Maximum zone-centre phonon frequency without LO shift and volume per atom for a set of crystals that contain tin

Listed: maximum zone-centre phonon frequency without LO shift and volume per atom of 9 crystals that contain tin, computed with PBEsol in SIESTA.

| crystal | max. phonon at Γ, no LO shift (cm⁻¹) | volume per atom (Å³) |
|---|---|---|
| SnS2O6 (Pa-3) | 937.51 | 14.12 |
| SnC (P6_3mc) | 643.01 | 16.31 |
| AgSn (WC type) | 150.92 | 21.51 |
| CuAg3Sn4 (P-3m1) | 227.40 | 21.56 |
| GeSnS2 (Cm) | 232.36 | 21.70 |
| AuPdSn8 (C222) | 157.71 | 24.58 |
| Sn2SeS (Pmmn) | 182.53 | 25.52 |
| Sn4Pb (I-4m2) | 180.73 | 36.73 |
| NaSnIBr2 (P4/mmm) | 108.36 | 39.86 |

Where the maximum zone-centre phonon frequency without LO shift is higher, the volume per atom is usually smaller. Compare Sn2SeS (maximum zone-centre phonon frequency without LO shift 182.53 cm⁻¹, volume per atom 25.52 Å³) with AgSn (maximum zone-centre phonon frequency without LO shift 150.92 cm⁻¹, volume per atom 21.51 Å³). Sn2SeS has the higher maximum zone-centre phonon frequency without LO shift, yet the larger volume per atom.